For 15 crystals of space group P2_1/c that contain oxygen, the minimum direct gaps were calculated with PBEsol using VASP 6.6.1, and the table gives the results. Before these calculations, all structures had been relaxed with PBE. The mean atomic mass is not a calculated result but follows from the formula. Whether every one of these crystals can be made is not settled by such calculations. Some are known only on paper.

```
crystal,minimum direct gap (eV),mean atomic mass (u)
TiO2,2.31,26.6
SiGeO4,2.54,27.5
ScAl2InO6,1.85,31.0
TiSe2O6,2.49,33.5
Y2MgZrO6,3.81,38.9
YNbO4,2.09,41.0
ZrO2,3.65,41.1
GeSnO4,0.70,42.6
Y2ZrZnO6,2.76,43.0
NbInO4,2.28,45.3
Y2ZrCdO6,1.92,47.7
ZrHfO4,3.61,55.6
Y2ZrHgO6,2.37,56.6
HfO2,3.98,70.2
TaNO,2.10,70.3
```

Of all entries, HfO2 reaches the largest minimum direct gap (3.98 eV) and GeSnO4 the smallest (0.70 eV). The minimum direct gap and the mean atomic mass vary here without an evident connection. Replacing one element by the next heavier one in its group does not shift the minimum direct gap steadily: Y2ZrZnO6 2.76 eV, Y2ZrCdO6 1.92 eV, Y2ZrHgO6 2.37 eV. With almost equal minimum direct gaps of 2.09 eV and 2.10 eV, the crystals YNbO4 and TaNO still differ in mean atomic mass, at 41.0 u and 70.3 u.